Crystals of three elements: elastic constant C33, longitudinal speed of sound and volume per atom

For 10 crystals of three elements, elastic constant C33, longitudinal speed of sound and volume per atom as calculated with PET-MAD-S 1.6 using UPET.

```
crystal   structure  C33 (GPa)  longitudinal speed of sound (km/s)  volume per atom (Å³)
GaAgTe2       I-42d         55                                 3.4                30.777
Mg5TeS4         R3m         89                                 5.5                24.598
AlGa2As3      I-4m2        102                                 5.0                22.861
InAu2Sb       P-6m2        141                                 3.2                22.648
NaAgCl2        R-3m         49                                 3.7                21.889
Zr4WSi5        R-3m        152                                 5.4                18.565
LaAg3B2      P6/mmm        140                                 4.4                15.856
ScAl8Cu4     I4/mmm        182                                 6.2                14.519
MoTeO6       P4/mmm        560                                 8.8                13.597
HfMoC2       P4/mmm        561                                 6.3                11.216
```

Longitudinal speed of sound is highest for MoTeO6 (8.8 km/s) and lowest for InAu2Sb (3.2 km/s). Crystals with a higher elastic constant C33 mostly have a higher longitudinal speed of sound. Against the trend, InAu2Sb has a higher elastic constant C33 than Mg5TeS4, 141 GPa against 89 GPa, while its longitudinal speed of sound of 3.2 km/s is lower than the 5.5 km/s of Mg5TeS4.